### Calculated elastic constant C12, band gap, elastic constant C11 and shear modulus for a set of crystals of four elements

This table gives calculated values of the elastic constant C12, band gap, elastic constant C11 and shear modulus for 13 crystals of four elements. The calculations used PBE and were carried out in VASP.

```
crystal	structure	C12 (GPa)	band gap (eV)	C11 (GPa)	shear modulus (GPa)
HfSiCN	P4/mmm	72	0.0	352.61	111
ScGaInN3	P-3m1	127	0.9	344.20	97
B4SbAsP2	R3m	51	0.4	302.31	121
YAl2InN4	P-42m	120	1.3	190.20	57
ZnBe3Te2S2	R3m	40	1.7	124.55	41
Al3In2SbAs4	R3m	34	0.1	100.58	31
Be3HgTe2S2	R3m	39	0.9	99.01	31
Zn2BeHgS4	P3m1	47	1.1	97.02	29
AlGaAg2S4	I-4	53	1.4	83.06	21
Mg3TeSeS	P3m1	31	1.5	68.59	16
ZnHgTeSe	P3m1	34	0.0	65.28	17
Cd3Hg2Te4Se	I-4m2	21	0.0	58.45	13
CsScPBr	R3m	22	1.8	53.43	16
```

A higher elastic constant C11 is, for the most part, accompanied by a higher shear modulus. A counterexample is provided by HfSiCN and B4SbAsP2. With an elastic constant C11 of 352.61 GPa, HfSiCN exceeds the 302.31 GPa of B4SbAsP2 in this respect, yet its shear modulus is lower: 111 GPa, as opposed to 121 GPa for B4SbAsP2. The shear modulus ranges from 13 GPa for Cd3Hg2Te4Se to 121 GPa for B4SbAsP2.